**Calculated effective hole mass, effective electron mass and minimum direct gap for crystals that contain barium**

For 6 crystals that contain barium, the effective hole mass, effective electron mass and minimum direct gap given here come from rSCAN calculations run in Quantum ESPRESSO 7.5. The geometries were relaxed with r2SCAN prior to these calculations. Values of mean atomic mass come from the chemical formula rather than from the calculations.

| crystal | structure | mean atomic mass (u) | hole mass (mₑ) | electron mass (mₑ) | minimum direct gap (eV) |
|---|---|---|---|---|---|
| BaAu2O2 | I4_1/amd | 112.7 | 0.46 | 0.34 | 1.962 |
| BaLi2O2 | I4_1/amd | 36.6 | 1.15 | 0.44 | 3.279 |
| BaClF | P4/nmm | 63.9 | 1.62 | 0.55 | 5.959 |
| BaO2 | I4/mmm | 56.4 | 2.91 | 0.56 | 2.657 |
| BaCaTi2O6 | Amm2 | 36.9 | 1.28 | 0.72 | 2.893 |
| Ba3CaTa2O9 | P6_3/mmc | 63.9 | 2.82 | 0.94 | 3.914 |

The effective electron mass ranges from 0.34 mₑ for BaAu2O2 to 0.94 mₑ for Ba3CaTa2O9. Crystals with a larger effective electron mass mostly have a larger effective hole mass as well, though not without exception. Compare BaCaTi2O6 with BaClF: the effective electron mass is 0.72 mₑ against 0.55 mₑ, while the effective hole mass is 1.28 mₑ against 1.62 mₑ, so the effective hole mass of BaCaTi2O6 is smaller despite its larger effective electron mass.